The table below gives the mean nearest-neighbour distance, minimum direct gap and formation energy of 12 crystals of two elements, calculated with SCAN in VASP. The mean atomic mass is not a result of the calculations. It follows directly from the formula.

```
crystal    structure  mean nearest-neighbour distance (Å)  minimum direct gap (eV)  formation energy (eV/atom)  mean atomic mass (u)
Si2Sn       I4_1/amd                               2.4583                     0.31                       0.173                 58.29
Si3Ge5         P-43m                               2.4108                     0.69                       0.025                 55.93
Si3Ge            R3m                               2.3597                     1.47                       0.018                 39.22
Mg3As2         Pn-3m                               2.6601                     1.35                      -0.573                 44.55
RuSi           P2_13                               2.3798                     0.42                      -0.680                 64.58
AlP      zinc blende                               2.3672                     3.94                      -0.751                 28.98
LiI      zinc blende                               2.7679                     5.02                      -1.501                 66.92
Hf3N4          I-43d                               2.0368                     2.30                      -1.760                 84.50
B2O3          P3_121                               1.3653                     7.55                      -2.618                 13.92
SiO2        I4_1/amd                               1.7578                     7.91                      -2.889                 20.03
TiO2        P4_2/nmc                               1.8944                     2.87                      -3.274                 26.62
HfO2        fluorite                               2.1721                     4.27                      -3.835                 70.16
```

The formation energy is highest for Si2Sn and lowest for HfO2, with values of 0.173 eV/atom and -3.835 eV/atom. As a rule, the minimum direct gap is smaller where the formation energy is higher, though the trend is not strict. For LiI and TiO2, the relation is reversed. The formation energy of LiI is higher (-1.501 eV/atom against -3.274 eV/atom), but its minimum direct gap is larger (5.02 eV against 2.87 eV). The same kind of exception appears for Si3Ge and RuSi. Of the two, Si3Ge has the higher formation energy, 0.018 eV/atom against -0.680 eV/atom, but its minimum direct gap is larger: 1.47 eV against 0.42 eV for RuSi. The 4 crystals that contain oxygen have a mean formation energy of -3.154 eV/atom, while the others have a mean of -0.631 eV/atom.